# Computed values of band gap, surface energy, ionisation energy and mean nearest-neighbour distance for films with (0001) faces

My calculations with LDA in CP2K gave the band gap, surface energy, ionisation energy and mean nearest-neighbour distance of the 9 films with (0001) faces shown in the table.

```json
[
  {"crystal": "La2O3(0001)", "crystal structure": "P-3m1", "film": "12.1 Å", "band gap (eV)": 3.954, "surface energy (J/m²)": 0.96, "ionisation energy (eV)": 5.8, "mean nearest-neighbour distance (Å)": 2.4049},
  {"crystal": "Te(0001)", "crystal structure": "P3_121", "film": "5.9 Å", "band gap (eV)": 0.525, "surface energy (J/m²)": 0.30, "ionisation energy (eV)": 5.7, "mean nearest-neighbour distance (Å)": 3.0425},
  {"crystal": "Al2S3(0001)", "crystal structure": "R-3c", "film": "5.4 Å", "band gap (eV)": 1.931, "surface energy (J/m²)": 0.65, "ionisation energy (eV)": 6.0, "mean nearest-neighbour distance (Å)": 2.2199},
  {"crystal": "AlCoO3(0001)", "crystal structure": "R-3", "film": "8.6 Å", "band gap (eV)": 1.251, "surface energy (J/m²)": 1.85, "ionisation energy (eV)": 6.5, "mean nearest-neighbour distance (Å)": 1.7975},
  {"crystal": "Ge3N4(0001)", "crystal structure": "P6_3/m", "film": "4.6 Å", "band gap (eV)": 0.579, "surface energy (J/m²)": 2.52, "ionisation energy (eV)": 6.3, "mean nearest-neighbour distance (Å)": 1.7560},
  {"crystal": "Ga2O3(0001)", "crystal structure": "R-3c", "film": "6.7 Å", "band gap (eV)": 3.101, "surface energy (J/m²)": 1.27, "ionisation energy (eV)": 7.5, "mean nearest-neighbour distance (Å)": 1.8588},
  {"crystal": "Si3N4(0001)", "crystal structure": "P6_3/m", "film": "7.3 Å", "band gap (eV)": 1.871, "surface energy (J/m²)": 3.14, "ionisation energy (eV)": 6.1, "mean nearest-neighbour distance (Å)": 1.6658},
  {"crystal": "MgSnO3(0001)", "crystal structure": "R-3", "film": "9.4 Å", "band gap (eV)": 3.107, "surface energy (J/m²)": 1.23, "ionisation energy (eV)": 6.2, "mean nearest-neighbour distance (Å)": 1.9845},
  {"crystal": "Y2O3(0001)", "crystal structure": "R-3c", "film": "7.5 Å", "band gap (eV)": 2.882, "surface energy (J/m²)": 1.74, "ionisation energy (eV)": 4.5, "mean nearest-neighbour distance (Å)": 2.1264}
]
```

The mean nearest-neighbour distance and the band gap do not seem to be related in any clear way here. The mean band gap is 2.859 eV among the 5 crystals that contain oxygen and 1.226 eV among those that do not. At the top of the range for band gap is La2O3(0001) with 3.954 eV, and at the bottom is Te(0001) with 0.525 eV.